### Point defects in crystals that contain hafnium: gap between filled and empty levels and maximum atomic spin moment

The gap between filled and empty levels and maximum atomic spin moment shown below were not measured but calculated, with HSE06 in the unnamed code, for 9 point defects in crystals that contain hafnium. The geometry of each crystal was taken from a previous relaxation, which used PBEsol as its method.

| crystal | crystal structure | defect | gap between filled and empty levels (eV) | max. spin moment of an atom (μB) |
|---|---|---|---|---|
| HfTiCo2Sb2 | R3m | Co-on-Hf antisite, cell of 24 atoms | 0.7 | 2.2 |
| Hf2TiVO8 | Pm | Cl-doped, cell of 24 atoms | 2.2 | 1.3 |
| Y2Hf2O7 | C2/m | Hf vacancy, cell of 32 atoms | 0.4 | 0.8 |
| ZrHf3O8 | Pmm2 | Hf vacancy (site 2 of 2), cell of 23 atoms | 0.8 | 0.7 |
| ZrHfTiGeO8 | I-4 | Ge vacancy, cell of 59 atoms | 2.2 | 0.7 |
| HfSiO4 | I4_1/amd | Re-doped, cell of 48 atoms | 2.3 | 0.6 |
| HfTiO4 | P2_1/m | N-doped, cell of 48 atoms | 2.4 | 0.6 |
| HfGeO4 | F-43m | In-doped, cell of 24 atoms | 0.4 | 0.3 |
| Hf2SiGeO8 | I-4m2 | Ta-doped, cell of 48 atoms | 1.4 | 0.3 |

Averaged over the 4 crystals that contain titanium, the gap between filled and empty levels is 1.9 eV. For all the other crystals, the average is 1.1 eV. Knowing the gap between filled and empty levels of a crystal in this table does not tell us much about its maximum atomic spin moment, since the two show no clear relation here.